## Results for crystals with the half-Heusler structure (lattice parameter a and transverse speed of sound)

I calculated the lattice parameter a and transverse speed of sound of 7 crystals with the half-Heusler structure with PBE, using Quantum ESPRESSO, and the values are collected in the table below.

| crystal | a (Å) | transverse speed of sound (km/s) |
|---|---|---|
| CuPtSb | 6.151 | 0.70 |
| YPdBi | 6.728 | 2.04 |
| YAuSn | 6.741 | 2.12 |
| HfPtGe | 6.185 | 2.19 |
| HfNiGe | 5.870 | 2.84 |
| ZrNiGe | 5.892 | 3.31 |
| TiNiGe | 5.666 | 3.56 |

The spread in lattice parameter a is set by YAuSn, at 6.741 Å, and TiNiGe, at 5.666 Å. There is a loose tendency for crystals with a higher transverse speed of sound to have a smaller lattice parameter a. Compare YAuSn with CuPtSb. The transverse speed of sound of YAuSn is 2.12 km/s, that of CuPtSb 0.70 km/s, but the lattice parameter a of YAuSn, 6.741 Å, is larger than that of CuPtSb, 6.151 Å. In TiNiGe 5.666 Å, ZrNiGe 5.892 Å, HfNiGe 5.870 Å, the lattice parameter a neither rises nor falls all the way down the group.